### Results for crystals that contain hydrogen: minimum direct gap, mean nearest-neighbour distance and density

Values of minimum direct gap, mean nearest-neighbour distance and density for 17 crystals that contain hydrogen are given below. They were calculated with SIESTA at the vdW-DF-C09 level. Unlike the other columns, the mean atomic mass follows directly from the formula.

| crystal | minimum direct gap (eV) | mean nearest-neighbour distance (Å) | density (g/cm³) | mean atomic mass (u) |
|---|---|---|---|---|
| RbTlH2 (P4/mmm) | 1.1 | 2.9597 | 6.03 | 73.0 |
| CdH2O2 (P-3m1) | 2.0 | 1.2571 | 5.10 | 29.3 |
| SrGaGeH (P3m1) | 0.3 | 2.1296 | 5.07 | 57.7 |
| BaH2 (Pnma) | 3.3 | 2.6410 | 4.32 | 46.4 |
| CsH (CsCl type) | 2.7 | 3.2296 | 4.29 | 67.0 |
| NaV2HO6 (R3) | 2.2 | 1.6955 | 3.46 | 22.2 |
| KV2HO6 (R3) | 2.2 | 1.7251 | 3.21 | 23.8 |
| Ca2HN (P-3m1) | 1.9 | 2.4470 | 2.50 | 23.8 |
| YH2F (P4/mmm) | 2.5 | 2.1263 | 2.36 | 27.5 |
| CaH2 (Pnma) | 3.7 | 2.2706 | 2.03 | 14.0 |
| AlH3 (R-3c) | 2.4 | 1.7463 | 1.51 | 7.5 |
| MgH2 (rutile) | 4.5 | 1.9363 | 1.43 | 8.8 |
| LiH2N (P4_2/ncm) | 3.4 | 1.3212 | 1.35 | 5.7 |
| LiH2N (P-42_1m) | 3.8 | 1.3203 | 1.35 | 5.7 |
| LiH2N (Pccn) | 3.0 | 1.3154 | 1.30 | 5.7 |
| LiH2N (Fddd) | 3.3 | 1.3077 | 1.24 | 5.7 |
| LiH2N (I-4) | 3.4 | 1.3107 | 1.22 | 5.7 |

In most cases, the crystal with the higher mean atomic mass also has the larger mean nearest-neighbour distance. CdH2O2 and AlH3 go against this tendency. CdH2O2 has the higher mean atomic mass of the two (29.3 u against 7.5 u). Yet its mean nearest-neighbour distance is smaller: 1.2571 Å against 1.7463 Å. CsH has the largest mean nearest-neighbour distance in the table, at 3.2296 Å. CdH2O2 has the smallest, at 1.2571 Å.